## Films with (11-20) faces compared by electron affinity, ionisation energy and minimum direct gap

The following table brings together 16 films with (11-20) faces, with electron affinity, ionisation energy and minimum direct gap for each, as calculated with PBE in the program VASP 6.6.1. Before these calculations, the crystal structures had been relaxed with a different method, PBEsol.

```
crystal,crystal structure,film,electron affinity (eV),ionisation energy (eV),minimum direct gap (eV)
Al2BiAs(11-20),P3m1,8.5 Å,3.713,4.705,1.1
Al2PN(11-20),R3m,10.3 Å,4.072,4.877,0.8
Zn2SeS(11-20),R3m,5.8 Å,3.597,5.777,2.2
La2ScAlO6(11-20),R-3,5.6 Å,2.032,5.816,3.9
AgBr(11-20),wurtzite,13.1 Å,4.555,6.112,1.6
ZnSiN2(11-20),R3m,7.6 Å,4.247,5.483,1.2
ZnS(11-20),wurtzite,7.6 Å,3.376,6.180,2.8
Mg2ZnCdO4(11-20),R-3m,7.7 Å,4.096,4.606,0.5
Si7C(11-20),P3m1,9.1 Å,4.469,4.930,0.7
AlAgTe2(11-20),P3m1,4.4 Å,3.281,5.550,2.4
GeSnTeSe(11-20),R3m,8.3 Å,4.007,4.605,0.7
GeSnTeS(11-20),R3m,4.2 Å,3.761,4.794,1.3
In2SbN(11-20),R3m,3.9 Å,3.944,4.914,1.1
Cd3TeSeS(11-20),P3m1,4.3 Å,3.596,5.620,2.0
Ge2SnSe3(11-20),P3m1,6.0 Å,4.103,4.532,0.7
AgHF2(11-20),R-3m,7.4 Å,4.068,5.972,1.9
```

- The minimum direct gap spans a range from 0.5 eV for Mg2ZnCdO4(11-20) up to 3.9 eV for La2ScAlO6(11-20).
- In most cases, the crystals with the higher ionisation energy are also the ones with the larger minimum direct gap.
- The comparison between AgBr(11-20) and AlAgTe2(11-20) breaks the pattern. The ionisation energy is 6.112 eV for AgBr(11-20) and 5.550 eV for AlAgTe2(11-20), but the minimum direct gap of AgBr(11-20), 1.6 eV, is smaller than the 2.4 eV found for AlAgTe2(11-20).
- Another counterexample comes from Si7C(11-20) and Al2BiAs(11-20). Although Si7C(11-20) has a higher ionisation energy (4.930 eV versus 4.705 eV), its minimum direct gap is smaller than that of Al2BiAs(11-20), at 0.7 eV against 1.1 eV.
- With an ionisation energy of 5.777 eV for Zn2SeS(11-20) and 5.816 eV for La2ScAlO6(11-20), the two crystals are nearly matched, but their minimum direct gap is not, at 2.2 eV and 3.9 eV.